Using ABINIT with G0W0@PBE, we obtained the band gaps of 7 crystals of two elements, listed below. The geometries used here come from earlier relaxations with rVV10. The mean atomic mass is not a calculated result but follows directly from the formula.

| crystal | mean atomic mass (u) | band gap (eV) |
|---|---|---|
| WS2 (P6_3/mmc) | 83 | 1.5 |
| GeTe (R3m) | 100 | 0.8 |
| HfSe2 (CdI2 type) | 112 | 1.3 |
| MoTe2 (P6_3/mmc) | 117 | 1.0 |
| PbBr2 (CdI2 type) | 122 | 3.5 |
| WTe2 (P6_3/mmc) | 146 | 1.1 |
| PbTe (rock salt) | 167 | 1.1 |

Across these crystals, the mean atomic mass gives little guide to the band gap. The band gap ranges from 0.8 eV for GeTe to 3.5 eV for PbBr2.